## Table of Debye temperature, density of states near the Fermi level, degree of spin polarisation near the Fermi level and maximum atomic spin moment for crystals that contain manganese

Listed here are the Debye temperature, density of states near the Fermi level, degree of spin polarisation near the Fermi level and maximum atomic spin moment of 15 crystals that contain manganese, each value calculated with PBEsol in GPAW 26.7.0.

| crystal | elastic Debye temperature (K) | DOS within 0.2 eV of the Fermi level (states/eV per atom) | degree of spin polarisation (%) | max. spin moment of an atom (μB) |
|---|---|---|---|---|
| MnCo2Ge (Heusler) | 502.51 | 0.318 | 98 | 2.91 |
| MnCo2Si (Heusler) | 591.27 | 0.306 | 97 | 2.84 |
| MnNiSb (half-Heusler) | 348.51 | 0.246 | 93 | 3.52 |
| MnCo (CsCl type) | 548.03 | 0.903 | 82 | 2.64 |
| Mn2FeCo (Heusler) | 522.67 | 0.993 | 76 | 2.18 |
| MnIrSb (half-Heusler) | 255.55 | 0.419 | 74 | 3.12 |
| HfMn (CsCl type) | 316.88 | 1.174 | 68 | 0.87 |
| MnTe (zinc blende) | 152.94 | 0.616 | 56 | 4.15 |
| Mn2ZnAl (P4/mmm) | 483.31 | 0.683 | 47 | 2.45 |
| MnCd2 (P4/mmm) | 238.88 | 0.686 | 43 | 3.32 |
| Mn4Se3S (P-43m) | 202.06 | 0.553 | 42 | 4.14 |
| MnZn2Au (P4/mmm) | 279.50 | 0.446 | 37 | 2.64 |
| MnAl2 (fluorite) | 377.51 | 0.790 | 36 | 2.65 |
| Mn3InC (Pm-3m) | 559.66 | 0.833 | 36 | 1.43 |
| MnPt (R-3m) | 278.40 | 1.052 | 16 | 3.43 |

The Debye temperature of MnCo2Si, 591.27 K, is the highest in the table, and that of MnTe, 152.94 K, is the lowest. As a rule, the Debye temperature falls as the maximum atomic spin moment rises in this table, though not in every case. I note MnCo2Si and HfMn as one departure from the rule. The maximum atomic spin moment of MnCo2Si (2.84 μB) is larger than that of HfMn (0.87 μB), and still its Debye temperature, 591.27 K, is higher than 316.88 K. I find another exception in MnCo2Ge versus MnZn2Au. The maximum atomic spin moment is larger for MnCo2Ge, 2.91 μB against 2.64 μB, but the Debye temperature of MnCo2Ge (502.51 K) is higher than that of MnZn2Au (279.50 K).